For 8 crystals of space group R3m that contain phosphorus, the table lists minimum direct gaps. These are calculated values, obtained with RPBE in Quantum ESPRESSO 7.5. Bear in mind that the structures were relaxed with a different method, PBEsol, before these runs. I worked out the mean atomic mass from each formula, so it isn't a product of the calculations.

```
crystal,minimum direct gap (eV),mean atomic mass (u)
Al2AsP,2.254,39.96
Al5As4P,2.105,46.56
Al2Ga2InP5,1.361,46.31
Ga2AsP,1.126,61.34
AlIn4P5,1.097,64.11
GaInP2,0.840,61.62
Al2SbP,0.444,51.67
In2AsP,0.187,83.88
```

In most cases a higher mean atomic mass goes with a smaller minimum direct gap, although there are exceptions. AlIn4P5 goes against this: its mean atomic mass is higher than that of Al2SbP (64.11 u against 51.67 u), yet its minimum direct gap is larger (1.097 eV against 0.444 eV). Of all the crystals here, Al2AsP has the largest minimum direct gap (2.254 eV) and In2AsP the smallest (0.187 eV).